Results for crystals that contain carbon: volume per atom and formation energy

This table collects the volume per atom and formation energy of 10 crystals that contain carbon. Each value was calculated in VASP 6.6.1 with PBEsol.

```json
[
  {"crystal": "ZrTi6C2N5 (Cm)", "volume per atom (Å³)": 9.9, "formation energy (eV/atom)": -1.6555},
  {"crystal": "HfTi5C3N3 (Cm)", "volume per atom (Å³)": 10.0, "formation energy (eV/atom)": -1.4536},
  {"crystal": "NbW2CN2 (Amm2)", "volume per atom (Å³)": 10.3, "formation energy (eV/atom)": -0.5598},
  {"crystal": "Zr3Ta3C4 (P3m1)", "volume per atom (Å³)": 14.1, "formation energy (eV/atom)": -0.5530},
  {"crystal": "ZrHgCO (P3m1)", "volume per atom (Å³)": 17.0, "formation energy (eV/atom)": -0.5398},
  {"crystal": "V4InC3 (P6_3/mmc)", "volume per atom (Å³)": 10.8, "formation energy (eV/atom)": -0.5222},
  {"crystal": "TaNbWC3 (P3m1)", "volume per atom (Å³)": 10.7, "formation energy (eV/atom)": -0.3808},
  {"crystal": "Si7C (R3m)", "volume per atom (Å³)": 17.5, "formation energy (eV/atom)": 0.2253},
  {"crystal": "NiCuBC (Amm2)", "volume per atom (Å³)": 8.3, "formation energy (eV/atom)": 0.3167},
  {"crystal": "Al3BC3 (P6_3/mmc)", "volume per atom (Å³)": 9.9, "formation energy (eV/atom)": 0.6407}
]
```

Here the volume per atom varies without clear regard to the formation energy. NbW2CN2 and Zr3Ta3C4 differ little in formation energy (-0.5598 eV/atom and -0.5530 eV/atom) but markedly in volume per atom (10.3 Å³ and 14.1 Å³). Splitting the table by whether the crystals contain nitrogen gives a mean formation energy of -1.2230 eV/atom for those 3 and -0.1162 eV/atom for the rest. Of all entries, Al3BC3 shows the highest formation energy and ZrTi6C2N5 the lowest, with values of 0.6407 eV/atom and -1.6555 eV/atom.